**Table of elastic constant C33, mean nearest-neighbour distance, density and elastic constant C44, crystals of two elements**

Calculations with PET-MAD-S 1.6 in UPET gave elastic constant C33, mean nearest-neighbour distance, density and elastic constant C44 for 17 crystals of two elements. The results are listed below.

```
crystal           C33 (GPa)  mean nearest-neighbour distance (Å)  density (g/cm³)  C44 (GPa)
AlAs (wurtzite)       147.6                               2.4584              3.7         32
Si7C (I-42m)          178.0                               2.0930              2.5         89
ZrS (WC type)         327.7                               2.6508              5.7        130
BeS (wurtzite)        217.5                               2.1083              2.4         53
SeO3 (R-3c)           375.4                               1.8068              5.6        209
SrSn2 (P6/mmm)         42.7                               3.1415              5.5         17
Si2Sn (P-3m1)         130.8                               2.4208              3.9         31
Si5Sn3 (R3m)          126.3                               2.4474              4.1         31
SiPb3 (R3m)            63.2                               2.7626              7.6         13
NbAs (NiAs type)      242.9                               2.6307              8.0         98
Al5Pt (I4/mcm)        232.8                               2.5913              5.5         52
GeS2 (P3_121)         103.2                               2.2310              3.2         21
NbAl2 (P6/mmm)        304.3                               2.6496              5.1         83
ZrO2 (I4_1/amd)       212.5                               2.0749              4.7          0
AlAs (NiAs type)      162.4                               2.6314              4.6         16
Ta2Ga3 (P4/m)         173.7                               2.6357             11.9         75
Au5Sn (R32)           141.0                               2.9473             16.4         20
```

Sorted by elastic constant C33, the crystals show a mostly rising elastic constant C44. A crystal with a higher elastic constant C33 usually has a higher elastic constant C44. ZrO2 and Si5Sn3 break the trend. The elastic constant C33 is higher for ZrO2 (212.5 GPa) than for Si5Sn3 (126.3 GPa). The elastic constant C44 is lower for ZrO2 (0 GPa) than for Si5Sn3 (31 GPa). The elastic constant C44 is highest for SeO3 (209 GPa) and lowest for ZrO2 (0 GPa).